Linear thermal expansion coefficient at 300 K and Poisson's ratio of crystals of space group P-43m

For 17 crystals of space group P-43m, the linear thermal expansion coefficient at 300 K and Poisson's ratio were calculated with PET-OMAD-S in UPET and collected in the table below.

| crystal | linear thermal expansion at 300 K (×10⁻⁶/K) | Poisson's ratio |
|---|---|---|
| GeC7 | 2.53 | 0.145 |
| AlB3N4 | 2.78 | 0.200 |
| Li4Zn4As3P | 16.27 | 0.209 |
| CaMg7Ge4 | 17.56 | 0.217 |
| NaLi7Se4 | 25.11 | 0.230 |
| Li4ZnCd3As4 | 15.68 | 0.239 |
| LuY3Ni4Sb4 | 11.41 | 0.259 |
| Zr3HfNi4Sn4 | 8.93 | 0.265 |
| Ga3InAs4 | 6.16 | 0.268 |
| Sc4Ni3PdSb4 | 10.19 | 0.270 |
| Mg4Cu4Sn3Sb | 17.35 | 0.270 |
| Si7Sn | 2.46 | 0.279 |
| In4As3P | 5.45 | 0.293 |
| K5Na3S4 | 29.99 | 0.331 |
| NbV3Fe4Sb4 | 7.40 | 0.375 |
| Mg4Ag3AuSb4 | 18.47 | 0.381 |
| Al3Ga5Au4 | 12.99 | 0.411 |

The linear thermal expansion coefficient at 300 K of a crystal here gave no useful indication of its Poisson's ratio. The highest Poisson's ratio was calculated for Al3Ga5Au4, at 0.411, and the lowest Poisson's ratio for GeC7, at 0.145.